## Net spin moments per atom of crystals of four elements

Below are net spin moments per atom of 12 crystals of four elements, calculated with LDA using GPAW. All structures had been relaxed with PBEsol before these runs. Mean atomic mass comes straight from the formula, not from the calculations. Calculations like these don't show whether all of these crystals can be made, and some exist only on paper.

| crystal | net moment per atom (μB) | mean atomic mass (u) |
|---|---|---|
| AlFe2BiO6 (R3) | 0.00 | 44 |
| KVSeO (Pmm2) | 0.50 | 46 |
| Hf2TiVO8 (C222) | 0.08 | 49 |
| Ba2CoCuO6 (P-3m1) | 0.02 | 49 |
| La2TiInO6 (R-3) | 0.10 | 54 |
| ZrCrAgS4 (P2/m) | 0.42 | 54 |
| MnCoAs2P2 (P2/m) | 0.11 | 54 |
| NbCrWN3 (Imm2) | 0.45 | 62 |
| FeCoNiPd (Pmmm) | 1.35 | 70 |
| Ce2FeRuSi2 (P-4m2) | 0.03 | 82 |
| Co3Ni3PtW (P-4m2) | 0.37 | 91 |
| InCoAgAu (I-4m2) | 0.00 | 120 |

In this set, the net spin moment per atom shows no clear trend with the mean atomic mass.